# Distance to the site's neighbours, change in volume per atom and substitution energy in sulfur-doped crystals that contain nitrogen

Here we look at 11 sulfur-doped crystals that contain nitrogen. The table shows their distance to the site's neighbours, change in volume per atom and substitution energy. We calculated these values with SevenNet-0, using SevenNet.

| crystal | crystal structure | defect | mean distance to neighbours (Å) | change in volume (%) | substitution energy (eV) |
|---|---|---|---|---|---|
| Si3N4 | P6_3/m | S-doped, cell of 42 atoms | 2.1148 | 3.090 | 3.32 |
| AlN | P6_3/mmc | S-doped, cell of 32 atoms | 2.2286 | 5.342 | 3.04 |
| HfN | NiAs type | S-doped, −3% biaxial strain in the (0001) plane, cell of 36 atoms | 2.4003 | 1.451 | 2.72 |
| Hf3CN2 | P2/m | S-doped, cell of 24 atoms | 2.4537 | 3.161 | 1.65 |
| Ti2CN | Pmmn | S-doped, cell of 32 atoms | 2.3049 | 3.078 | 1.58 |
| Hf2CN | P2/m | S-doped, cell of 24 atoms | 2.4583 | 3.486 | 1.48 |
| Sc3AlN4 | Pmmm | S-doped, +0.75% biaxial strain in the (100) plane, cell of 32 atoms | 2.3813 | 2.141 | 1.38 |
| ScInN2 | P2/m | S-doped, cell of 24 atoms | 2.5302 | 5.496 | 1.23 |
| Ge5SnN8 | R-3m | S-doped, cell of 28 atoms | 2.3654 | 5.485 | 0.59 |
| ZnSnN2 | R3m | S-doped, cell of 28 atoms | 2.4548 | 4.048 | 0.08 |
| InN | wurtzite | S-doped, cell of 36 atoms | 2.5241 | 2.756 | −0.45 |

A pattern appears when we sort by distance to the site's neighbours. As the distance to the site's neighbours becomes larger, the substitution energy mostly becomes lower. Some crystals may break the pattern. The trend has exceptions, and S-doped Hf3CN2 and S-doped Ge5SnN8 are one example. S-doped Hf3CN2 has a larger distance to the site's neighbours than S-doped Ge5SnN8 (2.4537 Å versus 2.3654 Å). Still, the substitution energy of S-doped Hf3CN2 is higher (1.65 eV versus 0.59 eV).

Likewise, S-doped HfN and S-doped Ti2CN do not fit the tendency. The distance to the site's neighbours of S-doped HfN, 2.4003 Å, is larger than the 2.3049 Å of S-doped Ti2CN. Even so, S-doped HfN has the higher substitution energy. Its value is 2.72 eV, while S-doped Ti2CN has 1.58 eV. Look at S-doped Hf3CN2 and S-doped ZnSnN2. They nearly share the same distance to the site's neighbours: 2.4537 Å against 2.4548 Å. But the substitution energy of S-doped Hf3CN2 is 1.65 eV, while that of S-doped ZnSnN2 is 0.08 eV. Which crystal has the largest distance to the site's neighbours? The answer is S-doped ScInN2, with 2.5302 Å. The smallest distance to the site's neighbours is found for S-doped Si3N4, with 2.1148 Å. Two points about the defects. They carry no charge. Their energies are for atoms exchanged with the pure elements.